This table gives calculated values of the Young's modulus, mean nearest-neighbour distance, minimum optical phonon frequency and maximum zone-centre phonon frequency without LO shift for 10 crystals that contain germanium. The calculations were carried out with SevenNet-0 in SevenNet.

| crystal | structure | Young's modulus (GPa) | mean nearest-neighbour distance (Å) | min. optical phonon at Γ (cm⁻¹) | max. phonon at Γ, no LO shift (cm⁻¹) |
|---|---|---|---|---|---|
| VNiSiGe | Pm | 128.0 | 2.3936 | 90 | 396.28 |
| MoSiGe | Cmcm | 120.1 | 2.6228 | 83 | 330.02 |
| GeSn6C5 | P3m1 | 118.8 | 2.2508 | 37 | 682.38 |
| CoNiSiGe | P2_1/m | 90.8 | 2.3176 | 98 | 342.98 |
| Ni3PdGe4 | Pm | 77.6 | 2.4001 | 64 | 253.31 |
| La2SiGe | Amm2 | 56.7 | 2.8934 | 62 | 204.66 |
| Cd2Ge2N3Cl3 | R3 | 53.1 | 2.1510 | 46 | 708.92 |
| BaNi2GeAs | C2/m | 51.8 | 2.5358 | 34 | 246.68 |
| Si2Ge3Sn3 | P3m1 | 38.3 | 2.5619 | 32 | 386.87 |
| Si2GeSn3Se12 | P1 | 21.1 | 2.4013 | 19 | 387.07 |

Crystals with a higher Young's modulus tend to have a higher minimum optical phonon frequency as well, although the relation is not strict. Not every pair follows this rule. With 120.1 GPa against 90.8 GPa, MoSiGe has a higher Young's modulus than CoNiSiGe, but its minimum optical phonon frequency is lower: 83 cm⁻¹ compared with 98 cm⁻¹. The mean minimum optical phonon frequency is 29 cm⁻¹ among the 3 crystals that contain tin and 68 cm⁻¹ among those that do not.

A calculation of this kind does not reveal whether a crystal can be made. Some of the crystals considered here exist only on paper.